## Calculated defect formation energy, outward shift of the neighbours and maximum shift of a host atom across point defects in crystals that contain oxygen

For 17 point defects in crystals that contain oxygen, the table reports defect formation energy, outward shift of the neighbours and maximum shift of a host atom. All entries come from PET-OMat-S+D3(BJ) calculations run in UPET.

| crystal | crystal structure | defect | defect formation energy (eV) | mean outward shift of neighbours (Å) | max. shift of a host atom (Å) |
|---|---|---|---|---|---|
| YScO3 | P2_1/m | Y vacancy, cell of 29 atoms | 12.224 | 0.263 | 1.12 |
| BaZrO3 | cubic perovskite | Zr-on-Ba antisite, cell of 40 atoms | 3.389 | -0.042 | 0.46 |
| Al3InO6 | R3 | Al vacancy (site 1 of 3), cell of 39 atoms | 11.627 | 0.205 | 0.43 |
| Mg2ZnCdO4 | Cm | Zn vacancy, cell of 31 atoms | 5.831 | 0.222 | 0.41 |
| Sc3BiO6 | R3 | Sc vacancy (site 1 of 3), cell of 39 atoms | 10.585 | 0.207 | 0.41 |
| Li7NbO6 | R3 | Li vacancy (site 2 of 3), cell of 27 atoms | 3.866 | 0.131 | 0.29 |
| Zr2HfTiO8 | I-4 | Hf vacancy, cell of 47 atoms | 16.779 | 0.218 | 0.27 |
| LuScAlInO6 | R3 | In-on-Al antisite, cell of 40 atoms | 3.881 | 0.178 | 0.23 |
| MgHfTa2O8 | C2 | Mg-on-Ta antisite (site 1 of 2), cell of 24 atoms | 7.969 | 0.158 | 0.21 |
| TiSiO4 | Cmmm | Ti-on-Si antisite, −2% biaxial strain in the (001) plane, cell of 24 atoms | -0.690 | 0.123 | 0.20 |
| LiO | P-62m | Li vacancy (site 2 of 2), cell of 35 atoms | 3.691 | 0.086 | 0.13 |
| AlGaIn2O6 | P-6m2 | In-on-Ga antisite, cell of 40 atoms | 1.321 | 0.122 | 0.13 |
| BaTiO3 | P4mm | Ba vacancy, cell of 29 atoms | 9.023 | 0.036 | 0.09 |
| AlGaO3 | R3c | Al-on-Ga antisite, cell of 40 atoms | -2.950 | -0.059 | 0.08 |
| YGa2InO6 | R3 | Y-on-In antisite, cell of 40 atoms | -4.587 | 0.043 | 0.07 |
| La3SO3 | R-3 | S vacancy, cell of 27 atoms | 5.108 | -0.011 | 0.07 |
| MgO | rock salt | O vacancy, cell of 31 atoms | 1.507 | 0.000 | 0.01 |

- Values of defect formation energy range from -4.587 eV for the Y-on-In antisite in YGa2InO6 up to 16.779 eV for the Hf vacancy in Zr2HfTiO8.
- Crystals with a higher defect formation energy mostly have a larger outward shift of the neighbours as well, though not without exceptions.
- Consider the S vacancy in La3SO3 and the Ti-on-Si antisite in TiSiO4. Although the defect formation energy of the S vacancy in La3SO3 is higher (5.108 eV against -0.690 eV), its outward shift of the neighbours is smaller: -0.011 Å against 0.123 Å.
- The Ba vacancy in BaTiO3 is another exception: its defect formation energy is higher than that of the Li vacancy in Li7NbO6 (9.023 eV vs. 3.866 eV), yet its outward shift of the neighbours is smaller (0.036 Å vs. 0.131 Å).
- Of the entries, 3 contain gallium. Their mean defect formation energy is -2.072 eV, against 6.771 eV for the remainder.

Energies refer to neutral defects and to atoms exchanged with the pure elements.